Calculations with PBE in CP2K 2026.2 supply the effective electron mass and band gap of 8 crystals that contain scandium, and these values make up the table below. The crystal structures used here had previously been relaxed with LDA. Unlike the other columns, the mean atomic mass is not calculated but obtained from the formula of each crystal.

| crystal | electron mass (mₑ) | band gap (eV) | mean atomic mass (u) |
|---|---|---|---|
| La3ScO6 (Cm) | 2.2 | 3.62 | 55.77 |
| Sc2TaNbO8 (P2) | 1.9 | 3.93 | 40.98 |
| LuScAl2O6 (I-42m) | 1.2 | 3.06 | 36.99 |
| La2ScAlO6 (P4/mmm) | 0.4 | 2.80 | 44.58 |
| ScZnAlO4 (R3m) | 0.4 | 3.42 | 28.76 |
| YSc2In2N5 (R3m) | 0.4 | 0.70 | 47.85 |
| YScGaN3 (P3m1) | 0.4 | 0.76 | 40.93 |
| ScInO3 (P6_3/mmc) | 0.3 | 2.57 | 41.55 |

A larger effective electron mass is generally accompanied by a larger band gap in this table. The tendency does not hold in every case. Compare YSc2In2N5 and ScInO3: the former has the larger effective electron mass (0.4 mₑ against 0.3 mₑ), but its band gap is smaller (0.70 eV against 2.57 eV). The largest effective electron mass in the table belongs to La3ScO6 (2.2 mₑ), the smallest to ScInO3 (0.3 mₑ).